The table below lists the maximum shift of a host atom, outward shift of the neighbours and density of states near the Fermi level of 14 point defects in crystals that contain boron, as calculated with PBEsol in VASP 6.6.1.

| crystal | crystal structure | defect | max. shift of a host atom (Å) | mean outward shift of neighbours (Å) | DOS within 0.4 eV of the Fermi level (states/eV per atom) |
|---|---|---|---|---|---|
| AlPd6BBi | P-6 | Pd vacancy (10-fold site), cell of 26 atoms | 0.3 | 0.2 | 0.353 |
| Hf4BN3 | Pm-3m | N vacancy, cell of 31 atoms | 0.1 | 0.1 | 0.271 |
| Ti4BS2N | P-3m1 | B vacancy, cell of 31 atoms | 0.0 | 0.0 | 0.401 |
| ScRuB | P-62m | B vacancy (9-fold site), cell of 26 atoms | 0.1 | 0.0 | 0.551 |
| LaNi2B2C | I4/mmm | La vacancy, cell of 29 atoms | 0.1 | 0.0 | 0.318 |
| ReB2 | P6_3/mmc | B-on-Re antisite, cell of 54 atoms | 0.1 | 0.0 | 0.214 |
| ScTaB4 | Pmmm | Sc-on-Ta antisite, cell of 24 atoms | 0.0 | 0.0 | 0.149 |
| Ni2B | I4/mcm | B vacancy, cell of 23 atoms | 0.0 | 0.0 | 0.715 |
| Ti2ReB2 | P4/mbm | Re vacancy, cell of 29 atoms | 0.1 | 0.0 | 0.412 |
| LaB6 | Pm-3m | B vacancy, cell of 27 atoms | 0.0 | 0.0 | 0.177 |
| TaB2 | P6/mmm | Ta vacancy, cell of 23 atoms | 0.0 | 0.0 | 0.220 |
| CeB6 | Pm-3m | B vacancy, cell of 27 atoms | 0.1 | -0.1 | 0.720 |
| YRu3B2 | P6/mmm | Ru-on-Y antisite, cell of 36 atoms | 0.1 | -0.1 | 0.651 |
| AlB2As2P | P3m1 | B-on-Al antisite (site 2 of 2), cell of 48 atoms | 0.3 | -0.2 | 0.099 |

No clear connection between the density of states near the Fermi level and the outward shift of the neighbours can be seen among these crystals.